Overview of density of states near the Fermi level, Fermi velocity and volume per atom in crystals of space group F-43m

For this table we calculated the density of states near the Fermi level, Fermi velocity and volume per atom of 10 crystals of space group F-43m, using r2SCAN as implemented in the unnamed code.

| crystal | DOS within 0.2 eV of the Fermi level (states/eV per atom) | mean Fermi velocity (×10⁵ m/s) | volume per atom (Å³) |
|---|---|---|---|
| InAgAu2 | 0.262 | 13.711 | 18.393 |
| Mg2ZnTl | 0.412 | 12.802 | 21.305 |
| Li2GaAu | 0.282 | 10.868 | 14.694 |
| LiCdAuSn | 0.227 | 10.823 | 19.197 |
| Li2GaPt | 0.322 | 9.120 | 13.602 |
| TiNbRhMo | 0.446 | 3.582 | 15.663 |
| TaVRuW | 0.491 | 3.202 | 15.038 |
| TiAlCuRh | 0.748 | 3.079 | 13.816 |
| MnCoRuSi | 0.444 | 1.866 | 11.928 |
| AlNiRu2 | 1.185 | 1.629 | 12.942 |

As a rule of thumb for this set, the higher the Fermi velocity, the larger the volume per atom, with some exceptions. The trend does not hold for Li2GaAu and TiNbRhMo. Li2GaAu has a higher Fermi velocity than TiNbRhMo (10.868 ×10⁵ m/s and 3.582 ×10⁵ m/s). Its volume per atom of 14.694 Å³ is still smaller than the 15.663 Å³ of TiNbRhMo.